Listed here are 14 films with (010) faces together with their work function and density of states near the Fermi level. The values come from PBE calculations run in Quantum ESPRESSO 7.5.

```
crystal	crystal structure	film	work function (eV)	DOS within 0.2 eV of the Fermi level (states/eV per atom)
MoP2(010)	Cmc2_1	16.8 Å	4.802	0.247
Al3Ag(010)	C2/m	8.9 Å	3.986	0.351
Zr3Pd2Si5(010)	–	10 Å, Pd at the surface	4.966	0.441
Ti5Si8Ge2(010)	–	10 Å, Ge at the surface	4.574	0.522
ZrSi(010)	Cmcm	5.0 Å	3.253	0.531
TiPtSi2(010)	Pmc2_1	9.4 Å	4.761	0.578
ZrTiSi2(010)	–	8 Å, Zr at the surface	3.296	0.634
TaWMo(010)	–	14 Å, Mo at the surface	4.580	0.654
Ti4GaCdSi2(010)	–	10 Å, Cd at the surface	4.211	0.886
Ti2AlSi(010)	–	7 Å, Al at the surface	4.260	0.905
AlCo(010)	C2/m	7.7 Å	4.678	0.962
Ti5Cu2Si3(010)	–	9 Å, Cu at the surface	4.060	0.967
VPt2(010)	Immm	9.6 Å	4.781	1.202
Hf2Nb3(010)	Fmmm	7.4 Å	4.444	1.537
```

Of all entries, ZrSi(010) shows the smallest work function, 3.253 eV, while Zr3Pd2Si5(010) shows the largest, 4.966 eV. There is no clear connection between the work function and the density of states near the Fermi level of these crystals.